**Results for crystals of space group P3m1: elastic constant C44 and elastic constant C13**

The table lists the elastic constant C44 and elastic constant C13 of 15 crystals of space group P3m1, calculated with MACE-MPA-0 in MACE.

| crystal | C44 (GPa) | C13 (GPa) |
|---|---|---|
| Sc4AlGaAs6 | 11 | 52.2 |
| InNi2AuSb | 37 | 63.9 |
| Si3Ge2Sn | 29 | 41.9 |
| AlInSbN | 25 | 48.5 |
| Cu2Au4Pd3Sn3 | 21 | 69.2 |
| Mg2ZnS3 | 18 | 37.5 |
| TiTa2Co8Mo | 60 | 140.9 |
| TaW2CN2 | 82 | 207.3 |
| La5YO9 | 58 | 75.7 |
| Al3NiCuPt | 34 | 103.6 |
| NiRhRu2 | 109 | 150.1 |
| MgHg2Te3 | 11 | 20.6 |
| InCuAg2 | 28 | 61.3 |
| Mn2TeSe | 11 | 27.2 |
| Co5Ni2Si2Ge2 | 52 | 97.8 |

Mean elastic constant C44: 58 GPa for the 4 crystals that contain nickel, 32 GPa for the rest. Most crystals with a higher elastic constant C13 also show a higher elastic constant C44.

One exception is Cu2Au4Pd3Sn3 against Si3Ge2Sn: Cu2Au4Pd3Sn3 has the higher elastic constant C13 (69.2 GPa against 41.9 GPa), yet its elastic constant C44 is lower (21 GPa against 29 GPa). The comparison of Sc4AlGaAs6 with Mg2ZnS3 gives another exception. The values of elastic constant C13 are 52.2 GPa for Sc4AlGaAs6 and 37.5 GPa for Mg2ZnS3, and those of elastic constant C44 are 11 GPa and 18 GPa. The elastic constant C13 of Sc4AlGaAs6 is thus higher, while its elastic constant C44 is lower.

Caveat: these results do not establish that every crystal here can be made. Some exist only on paper.